# Surface energy and density of states near the Fermi level for a set of films that contain tellurium

Using PBE as implemented in VASP, the surface energy and density of states near the Fermi level of 13 films that contain tellurium were calculated. The results are shown below.

| crystal | crystal structure | film | surface energy (J/m²) | DOS within 0.2 eV of the Fermi level (states/eV per atom) |
|---|---|---|---|---|
| Cu2TeSe(11-20) | P-6m2 | 8.1 Å | 0.113 | 0.723 |
| Ta4InTe4Se4(001) | F-43m | 11.2 Å | 0.179 | 0.387 |
| AgTe2Se(100) | I4/mmm | 11.7 Å | 0.268 | 0.540 |
| AuSbTe2(11-20) | R3m | 8.3 Å | 0.274 | 0.571 |
| NiPdTeSe(11-20) | P3m1 | 4.0 Å | 0.278 | 1.124 |
| PdTeSe(010) | P2_1/c | 6.4 Å | 0.289 | 0.502 |
| PdTe2(10-10) | CdI2 type | 14.2 Å | 0.349 | 0.375 |
| LaTe(001) | rock salt | 9.7 Å | 0.363 | 0.620 |
| NiTe2(10-10) | CdI2 type | 10.0 Å | 0.396 | 0.539 |
| ReTe2(001) | Pa-3 | 13.1 Å | 0.493 | 0.609 |
| PtTe2(10-10) | CdI2 type | 10.5 Å | 0.502 | 0.480 |
| PtTeSe(11-20) | P3m1 | 9.8 Å | 0.738 | 0.383 |
| Hf5Te4(001) | I4/m | 7.6 Å | 1.153 | 0.919 |

The surface energy does not follow the density of states near the Fermi level in any clear way here.